## Results for crystals of space group P-3m1: effective electron mass and band gap

This table lists the effective electron mass and band gap of 6 crystals of space group P-3m1, calculated with LDA in the unnamed code.

| crystal | electron mass (mₑ) | band gap (eV) |
|---|---|---|
| YAl2N3 | 0.34 | 0.4 |
| GaInN2 | 0.10 | 0.6 |
| ScInN2 | 0.19 | 1.2 |
| InAlN2 | 0.21 | 1.3 |
| Tl4GeSnF12 | 0.62 | 4.0 |
| HfTl4SnF12 | 0.69 | 4.1 |

HfTl4SnF12 comes out on top for band gap with 4.1 eV, while YAl2N3 sits at the bottom with 0.4 eV. The effective electron mass and the band gap mostly move together, so a larger effective electron mass usually means a larger band gap. Not every pair fits. The effective electron mass of YAl2N3 is larger than that of ScInN2 (0.34 mₑ against 0.19 mₑ), and still the band gap of YAl2N3 is smaller (0.4 eV against 1.2 eV). The mean band gap is 1.0 eV across the 3 crystals that contain indium, compared with 2.8 eV across the others.